## Results for crystals of space group F-43m that contain tin: Young's modulus and bulk modulus

The table lists the Young's modulus and bulk modulus of 19 crystals of space group F-43m that contain tin, calculated with MACE-MPA-0 in MACE.

| crystal | Young's modulus (GPa) | bulk modulus (GPa) |
|---|---|---|
| Si7Ge8Sn | 94.4 | 70.1 |
| NiCuAgSn | 70.4 | 108.7 |
| NiAg2Sn | 48.4 | 98.7 |
| LiCdPtSn | 61.0 | 82.7 |
| Mg4TiSnO8 | 181.1 | 144.8 |
| MgAu4Sn | 24.3 | 84.3 |
| Si7SnC8 | 334.7 | 199.2 |
| SnSiO4 | 70.3 | 100.8 |
| Cd4SiSnO8 | 96.1 | 123.8 |
| LiAgPtSn | 49.9 | 88.8 |
| HfZn4SnO8 | 130.5 | 143.8 |
| KBaNbSnO6 | 219.6 | 138.4 |
| Ag2PdSn | 39.0 | 87.7 |
| MgAg4Sn | 49.8 | 61.9 |
| CoAg2Sn | 45.2 | 99.9 |
| Ga4CdSnO8 | 58.1 | 126.1 |
| BaSnSO6 | 210.8 | 119.7 |
| CsKSnCl6 | 11.7 | 7.5 |
| SiSn6O8 | 28.9 | 25.2 |

Ranking the crystals by Young's modulus and by bulk modulus gives broadly similar orders, with a higher Young's modulus usually meaning a higher bulk modulus. The tendency does not hold between Si7Ge8Sn and CoAg2Sn: the Young's modulus is 94.4 GPa for Si7Ge8Sn and 45.2 GPa for CoAg2Sn, but the bulk modulus is 70.1 GPa for Si7Ge8Sn and 99.9 GPa for CoAg2Sn, so Si7Ge8Sn has the lower bulk modulus. Likewise, LiCdPtSn reaches a higher Young's modulus than NiAg2Sn, 61.0 GPa compared with 48.4 GPa, while its bulk modulus is lower, with 82.7 GPa for LiCdPtSn and 98.7 GPa for NiAg2Sn. Si7SnC8 has the highest Young's modulus in the table, at 334.7 GPa, and CsKSnCl6 the lowest, at 11.7 GPa.